**Drude plasma energy, product of resistivity and mean free path and volume per atom for a set of crystals of two elements**

The following table summarises the Drude plasma energy, product of resistivity and mean free path and volume per atom of 10 crystals of two elements, each calculated with PBE as implemented in VASP.

```
crystal   structure  Drude plasma energy (eV)  resistivity × mean free path (×10⁻¹⁶ Ω m²)  volume per atom (Å³)
MnCo3         P-6m2                      5.64                                       5.660                10.702
AlP2         P6/mmm                     10.57                                       5.771                15.828
WMo            Imma                      7.60                                       7.476                15.979
NiCu3    Cu3Au type                      5.95                                       8.028                11.649
Nb3Au         Fm-3m                      4.96                                       8.346                17.950
Ag2Pt        I4/mmm                      7.02                                       9.174                16.857
LiAg         P4/mmm                      7.39                                       9.997                15.986
Au5Mo         P-3m1                      3.37                                      13.806                17.603
SrHg      CsCl type                      5.00                                      14.810                32.328
Ti3S2           R32                      1.50                                      42.887                16.563
```

In most cases, a larger volume per atom goes together with a larger product of resistivity and mean free path. Nb3Au is an exception to this trend: its volume per atom is larger than that of Ti3S2 (17.950 Å³ against 16.563 Å³), yet its product of resistivity and mean free path is smaller (8.346 ×10⁻¹⁶ Ω m² against 42.887 ×10⁻¹⁶ Ω m²).

The volume per atom hardly distinguishes Ag2Pt (16.857 Å³) from Ti3S2 (16.563 Å³), but the product of resistivity and mean free path does: 9.174 ×10⁻¹⁶ Ω m² against 42.887 ×10⁻¹⁶ Ω m². Among the crystals in the table, SrHg has the largest volume per atom (32.328 Å³) and MnCo3 has the smallest volume per atom (10.702 Å³).